The table below covers 7 crystals of two elements. The Grüneisen parameter, Young's modulus and minimum optical phonon frequency in it were calculated with PBEsol, using VASP.

| crystal | Grüneisen parameter at 300 K | Young's modulus (GPa) | min. optical phonon at Γ (cm⁻¹) |
|---|---|---|---|
| VAs (NiAs type) | 1.59 | 227.49 | 189.1 |
| ScSi (Cmcm) | 1.37 | 179.60 | 187.5 |
| PdO (P4_2/mmc) | 1.09 | 101.51 | 158.1 |
| V3Rh (Pm-3n) | 1.63 | 293.96 | 153.7 |
| AlPt (P2_13) | 2.15 | 217.00 | 99.0 |
| Ti3Hg (Pm-3n) | 1.64 | 193.37 | 93.5 |
| In2Ru (Fddd) | 2.19 | 143.32 | 42.8 |

For Grüneisen parameter, the two ends are In2Ru at 2.19 and PdO at 1.09. If you sort by minimum optical phonon frequency, the Grüneisen parameter mostly goes down, so a higher minimum optical phonon frequency tends to come with a smaller Grüneisen parameter. Against the trend, VAs has a higher minimum optical phonon frequency than PdO, 189.1 cm⁻¹ against 158.1 cm⁻¹, and a Grüneisen parameter that is larger, 1.59 against 1.09.